# Formation energy and volume per atom, computed for crystals that contain nickel

This table contains 17 crystals that contain nickel with their formation energy and volume per atom, calculated with PBE in VASP 6.6.1.

| crystal | structure | formation energy (eV/atom) | volume per atom (Å³) |
|---|---|---|---|
| CdNiAu3Se4 | P-43m | 0.01 | 25.18 |
| BaGa9Ni2 | P6/mmm | -0.33 | 18.72 |
| NiCuSn2 | Pnnm | -0.14 | 18.30 |
| TbNi4As12 | Im-3 | -0.27 | 18.01 |
| SmGa4Ni | Cmcm | -0.55 | 17.72 |
| LaNi4Sn2 | I4/mcm | -0.43 | 17.04 |
| Ni3Sn2S2 | R-3m | -0.39 | 16.76 |
| TbNiPtSi2 | P4/nmm | -0.97 | 15.91 |
| NiAg2Pd | Pmmm | 0.13 | 15.42 |
| K2NiAgF6 | Fm-3m | -2.07 | 15.13 |
| LiNiP3O9 | R3 | -1.99 | 14.72 |
| Hf2Ti2Ni4Si7 | I4/mmm | -0.72 | 13.60 |
| Al2Ni | C2/c | -0.36 | 13.47 |
| Zn4Ni3Pt | R3 | -0.21 | 13.24 |
| Ti2Ni3Si | P6_3/mmc | -0.62 | 12.60 |
| NiRuC | Fdd2 | 0.20 | 10.69 |
| NiB2C2 | Pnnm | 0.18 | 8.27 |

There is no evident relation between formation energy and volume per atom among these crystals. Formation energy ranges from -2.07 eV/atom for K2NiAgF6 to 0.20 eV/atom for NiRuC.